Crystals that contain gallium, with calculated density and volume per atom

The following 13 crystals that contain gallium were calculated with PBE in VASP 6.6.1, and the table reports their density and volume per atom. The mean atomic mass requires no calculation beyond the chemical formula of each crystal.

| crystal | structure | density (g/cm³) | volume per atom (Å³) | mean atomic mass (u) |
|---|---|---|---|---|
| GaGe3 | ReO3 type | 3.7 | 31.9 | 72 |
| GaIn5As6 | P-4m2 | 5.3 | 28.8 | 91 |
| Ga2InAs3 | Imm2 | 5.2 | 25.7 | 80 |
| La2GaP3 | I4/mmm | 4.8 | 25.4 | 73 |
| Ga4SbP3 | P-43m | 4.5 | 23.0 | 62 |
| HfGa2As2 | P-6m2 | 7.2 | 21.6 | 94 |
| Al3Ga3N2 | P4/mmm | 3.4 | 19.5 | 40 |
| Ga2P | P4/nmm | 5.2 | 18.1 | 57 |
| GaMo | P6/mmm | 7.8 | 17.6 | 83 |
| Ga3O2 | Pm-3m | 4.7 | 17.1 | 48 |
| AlGa3N2 | R-3m | 4.5 | 16.1 | 44 |
| GaGe2O4 | I4/mmm | 5.5 | 12.1 | 40 |
| Ga2GeO5 | Cmcm | 5.4 | 11.2 | 37 |

The largest volume per atom in the table belongs to GaGe3 (31.9 Å³), and the smallest to Ga2GeO5 (11.2 Å³). Taken as a whole, the entries with a higher mean atomic mass also show a larger volume per atom in most cases. A case that does not fit is the comparison of HfGa2As2 (mean atomic mass 94 u, volume per atom 21.6 Å³) with GaGe3 (mean atomic mass 72 u, volume per atom 31.9 Å³), where the higher mean atomic mass is accompanied by a smaller volume per atom. Of the crystals in the table, 3 contain oxygen. Their mean volume per atom is 13.5 Å³, while that of the rest is 22.8 Å³.

It is known that PBE usually overestimates volumes slightly. The calculated densities are therefore slightly too low.